### Crystals of two elements: band gaps

The table below lists the band gaps of 12 crystals of two elements, as calculated with LAK in VASP. Structural relaxation was carried out beforehand, with rVV10. Unlike the other columns, the mean atomic mass is not calculated but taken from the formula.

```
crystal            band gap (eV)  mean atomic mass (u)
ReTe2 (CdI2 type)           0.00                147.14
PbP (C2/m)                  0.00                119.09
ReTe2 (Pa-3)                0.00                147.14
GeP (C2/m)                  0.90                 51.80
MoS2 (R3m)                  0.99                 53.36
WTe2 (R3m)                  1.08                146.35
SnSe (Pnma)                 1.13                 98.84
WSe2 (P6_3/mmc)             1.16                113.93
WSe2 (R3m)                  1.19                113.93
SiP (C2/m)                  1.41                 29.53
SnS (Pnma)                  1.46                 75.38
CoCl2 (R-3m)                1.75                 43.28
```

With mean atomic mass values of 147.14 u and 146.35 u, ReTe2 (CdI2 type) and WTe2 are close in this respect. Their band gaps, 0.00 eV and 1.08 eV, are not. The mean atomic mass and the band gap tend to move in opposite directions: where the mean atomic mass is higher, the band gap is usually smaller. An exception is WSe2 (R3m). Its mean atomic mass of 113.93 u exceeds the 51.80 u of GeP, but its band gap, 1.19 eV, is larger than that of GeP, 0.90 eV. Comparing WSe2 (P6_3/mmc) with MoS2 yields one more exception: the mean atomic mass is higher for WSe2 (P6_3/mmc) (113.93 u) than for MoS2 (53.36 u), but the band gap of WSe2 (P6_3/mmc) (1.16 eV) is larger than that of MoS2 (0.99 eV).